## Calculated transverse speed of sound and longitudinal speed of sound of crystals of three elements

Calculated values of the transverse speed of sound and longitudinal speed of sound are presented for 15 crystals of three elements. The calculations were carried out with UPET at the PET-OMAD-S level.

| crystal | structure | transverse speed of sound (km/s) | longitudinal speed of sound (km/s) |
|---|---|---|---|
| Ge7Pb3C2 | Cm | 1.2 | 2.9 |
| Li2GaPb | P4/mmm | 1.6 | 3.0 |
| GeSn2Pb | Pm | 1.6 | 3.1 |
| MgZn3Te4 | P-43m | 2.0 | 3.7 |
| Ga3InSb4 | Pmm2 | 2.1 | 3.7 |
| ZnBeTe2 | P-4m2 | 2.4 | 4.2 |
| Sr3PbS4 | Pm-3m | 2.5 | 4.4 |
| AlIn2Ni3 | P-3m1 | 2.1 | 4.7 |
| ZrCoAs | half-Heusler | 3.2 | 5.8 |
| Al2NiCu | P4/mmm | 2.8 | 5.8 |
| Nb4CN | P2_1/m | 2.8 | 6.0 |
| CaCu2Si2 | I4/mmm | 3.6 | 6.1 |
| Nb2BAs | P6_3/mmc | 3.8 | 6.5 |
| Ta3VN4 | P-6m2 | 3.9 | 6.7 |
| Y3InN4 | I4/mmm | 3.9 | 6.7 |

A higher longitudinal speed of sound is, for the most part, accompanied by a higher transverse speed of sound. One exception is AlIn2Ni3 relative to ZnBeTe2. The longitudinal speed of sound is 4.7 km/s for AlIn2Ni3 and 4.2 km/s for ZnBeTe2, but the transverse speed of sound of AlIn2Ni3, 2.1 km/s, is lower than the 2.4 km/s of ZnBeTe2. The 4 crystals that contain lead have a mean longitudinal speed of sound of 3.4 km/s, compared with 5.4 km/s for the remainder.